# Computed distance to the site's neighbours and maximum gap near the Fermi level for point defects in crystals that contain gallium

Using VASP 6.6.1 with PBEsol, we computed the distance to the site's neighbours and maximum gap near the Fermi level of 13 point defects in crystals that contain gallium, and the table reports the results.

| crystal | crystal structure | defect | mean distance to neighbours (Å) | max. gap near the Fermi level (eV) |
|---|---|---|---|---|
| GaAgTe2 | I-42d | P-doped, cell of 32 atoms | 2.703 | 0.350 |
| Ga4As3P | P-43m | Sb-doped, cell of 32 atoms | 2.598 | 0.591 |
| GaAlP2 | R3m | Se-doped, +4.5% biaxial strain in the (0001) plane, cell of 28 atoms | 2.575 | 0.784 |
| AlGa5P6 | P3m1 | Cd-doped, cell of 36 atoms | 2.500 | 1.150 |
| GaP | I-4m2 | Al-doped, +2.4% biaxial strain in the (001) plane, cell of 32 atoms | 2.381 | 1.104 |
| Sc3GaInN5 | Cm | Y-doped, cell of 30 atoms | 2.311 | 1.004 |
| AlGa2P3 | P3m1 | 25% Si | 2.285 | 0.446 |
| Ga4GeO8 | C2/m | 12.5% Pb | 2.256 | 1.206 |
| Li3Al2GaO6 | C2/m | Pb-doped, cell of 36 atoms | 2.237 | 2.218 |
| Ga3InO6 | R3 | Mg-doped, cell of 40 atoms | 2.094 | 2.274 |
| ScAl2GaO6 | Imm2 | N-doped, cell of 40 atoms | 1.986 | 1.195 |
| GaN | Cmc2_1 | 6.25% C, −1.5% biaxial strain in the (11-20) plane | 1.936 | 1.943 |
| Al5Ga3N8 | P3m1 | 16.7% Si | 1.857 | 2.067 |

A larger maximum gap near the Fermi level is mostly accompanied by a smaller distance to the site's neighbours in this set, though not in every case. Compared with AlGa2P3 with 25% Si, Cd-doped AlGa5P6 has a larger maximum gap near the Fermi level (1.150 eV versus 0.446 eV) but a distance to the site's neighbours that is larger (2.500 Å versus 2.285 Å), contrary to the general tendency. The 3 crystals that contain nitrogen have a mean distance to the site's neighbours of 2.035 Å, the others one of 2.361 Å.